Calculated shear modulus, static permittivity and bulk modulus of crystals of four elements

This table collects the calculated shear modulus, static permittivity and bulk modulus of 9 crystals of four elements. VASP 6.6.1 serves for all calculations, which use PBE.

```
crystal	shear modulus (GPa)	static relative permittivity	bulk modulus (GPa)
KAgGeF6 (F-43m)	9.59	7.95	38
Y2AsPO8 (I-4m2)	55.02	10.32	126
AlCuNCl (P3m1)	39.75	12.64	108
AlGaInP3 (Imm2)	41.72	12.68	72
Al2GaAsN2 (P2_1)	72.91	13.96	129
Li2NbBiO6 (R3)	19.83	22.77	63
Ba2TiSnO6 (Fm-3m)	93.97	36.96	148
Sr2ScTaO6 (C2/m)	76.90	40.99	150
YScAlN3 (P3m1)	110.57	44.98	191
```

Of all entries, YScAlN3 shows the highest static permittivity, at 44.98, while KAgGeF6 shows the lowest static permittivity, at 7.95. A higher static permittivity mostly goes with a higher bulk modulus in this set. Li2NbBiO6 and Y2AsPO8 illustrate a departure: the static permittivity is 22.77 for Li2NbBiO6 and 10.32 for Y2AsPO8, but the bulk modulus of Li2NbBiO6 (63 GPa) is lower than that of Y2AsPO8 (126 GPa). Such calculations cannot tell whether each crystal is accessible in practice. Some of the structures exist only on paper.